Scope: 12 films with (110) faces. Quantities: mean nearest-neighbour distance and work function. All were calculated with r2SCAN+rVV10 in the unnamed code.

| crystal | crystal structure | film | mean nearest-neighbour distance (Å) | work function (eV) |
|---|---|---|---|---|
| NiSi(110) | Pnma | 8.4 Å | 2.21 | 4.73 |
| BeNi(110) | CsCl type | 9.1 Å | 2.21 | 5.27 |
| NiCu2(110) | fluorite | 7.5 Å | 2.33 | 4.84 |
| TiFe2Si(110) | Heusler | 8.0 Å | 2.39 | 4.44 |
| HfNiGe(110) | half-Heusler | 10.2 Å | 2.45 | 4.24 |
| Cu(110) | fcc | 7.5 Å | 2.46 | 4.56 |
| ScAl2GaP4(110) | P4/mmm | 12.9 Å | 2.49 | 4.66 |
| Ta3WMo2(110) | P4/mmm | 4.5 Å | 2.66 | 4.70 |
| YPtSb(110) | half-Heusler | 11.5 Å | 2.76 | 3.66 |
| Nb8In(110) | I4/mmm | 6.9 Å | 2.79 | 4.64 |
| PbSe(110) | rock salt | 6.6 Å | 3.00 | 4.40 |
| MgSc(110) | CsCl type | 12.6 Å | 3.07 | 3.94 |

In most cases, a larger mean nearest-neighbour distance goes with a smaller work function. Compare Ta3WMo2(110) and TiFe2Si(110). Mean nearest-neighbour distance: 2.66 Å and 2.39 Å. Work function: 4.70 eV and 4.44 eV. So Ta3WMo2(110) has the larger mean nearest-neighbour distance but the larger work function. BeNi(110) has the largest work function in the table, at 5.27 eV. YPtSb(110) has the smallest, at 3.66 eV.